### Computed band gaps of crystals of space group Pm that contain selenium

The values of band gaps in the table come from LDA calculations in CP2K 2026.2 on 7 crystals of space group Pm that contain selenium. Before these calculations, we relax the crystal structures with rVV10. We derive the mean atomic mass from the formula, not from the calculations. Measured band gaps are usually larger than those that LDA yields. Whether all of these crystals can be made lies beyond what such calculations show, and some are known only on paper.

```json
[
  {"crystal": "Sn2Pb6Te3Se5", "mean atomic mass (u)": 141, "band gap (eV)": 0.21},
  {"crystal": "Ge6Sn2Te3Se5", "mean atomic mass (u)": 91, "band gap (eV)": 0.51},
  {"crystal": "Hg6Sn2Te3Se5", "mean atomic mass (u)": 139, "band gap (eV)": 0.00},
  {"crystal": "Cd6Sn2Te3Se5", "mean atomic mass (u)": 106, "band gap (eV)": 0.00},
  {"crystal": "Ge4Sn4TeSe7", "mean atomic mass (u)": 90, "band gap (eV)": 0.62},
  {"crystal": "Ge3SnTeSe3", "mean atomic mass (u)": 88, "band gap (eV)": 0.54},
  {"crystal": "Mo4Te5Se3", "mean atomic mass (u)": 105, "band gap (eV)": 0.00}
]
```

A higher mean atomic mass tends to go with a smaller band gap in this set. An exception is Sn2Pb6Te3Se5, whose mean atomic mass of 141 u is higher than that of Cd6Sn2Te3Se5 (106 u), while its band gap, 0.21 eV, is larger than that of Cd6Sn2Te3Se5, 0.00 eV. Splitting the table, we find a mean band gap of 0.56 eV for the 3 crystals that contain germanium and of 0.05 eV for all others.